The table lists the volumes per atom of 16 crystals of space group P6_3/mmc, calculated with BLYP in VASP. Unlike the other columns, the mean atomic mass needs no calculation and follows from the formula.

```
crystal  volume per atom (Å³)  mean atomic mass (u)
W                        17.2                183.84
Ag                       19.3                107.87
Bi                       34.5                208.98
Na                       37.3                 22.99
Be                        7.9                  9.01
As                       21.7                 74.92
Pt                       16.6                195.08
Li                       19.9                  6.94
Rb                       95.6                 85.47
Re                       15.5                186.21
Sn                       30.8                118.71
Ir                       15.4                192.22
Mn                       11.1                 54.94
Te                       36.2                127.60
Cr                       12.3                 52.00
Mg                       23.6                 24.30
```

The mean atomic mass and the volume per atom show no clear relation in this table. Rb has the largest volume per atom, at 95.6 Å³. Be has the smallest, at 7.9 Å³.